**Crystals that contain cobalt: mean nearest-neighbour distance and minimum optical phonon frequency**

The following table presents calculated values of the mean nearest-neighbour distance and minimum optical phonon frequency for 12 crystals that contain cobalt. The calculations were performed in UPET with PET-OMat-S.

```
crystal             mean nearest-neighbour distance (Å)  min. optical phonon at Γ (cm⁻¹)
FeCo2Pd (P4mm)                                   2.5006                              108
Co2NiIr (R-3m)                                   2.5160                               87
TiAl3Co3W (P-4m2)                                2.6040                               91
Al3CoRh4 (P3m1)                                  2.5382                               54
Zn8Co5 (I-43m)                                   2.5021                               30
La2FeCoSi2 (P-4m2)                               2.5673                               98
Co4AgPdSn2 (R3m)                                 2.5582                              −54
CoNi2Cu2 (I4/mmm)                                2.4736                              113
Co2Ni2Ru (R-3m)                                  2.4893                               88
Fe2Co3Pt (Cmmm)                                  2.4438                              −52
Ti5Al10Co (P4mm)                                 2.7265                               90
CoCuSn2 (P-6m2)                                  2.5681                               72
```

The mean nearest-neighbour distance ranges from 2.4438 Å for Fe2Co3Pt to 2.7265 Å for Ti5Al10Co. There is no evident relation in this table between the mean nearest-neighbour distance of a crystal and its minimum optical phonon frequency. With values of 2.5006 Å and 2.5021 Å, FeCo2Pd and Zn8Co5 are nearly alike in mean nearest-neighbour distance, whereas their minimum optical phonon frequency of 108 cm⁻¹ and 30 cm⁻¹ sets them clearly apart. The negative entries in the table below are to be read as imaginary frequencies, which show that the structure, as given, is not dynamically stable.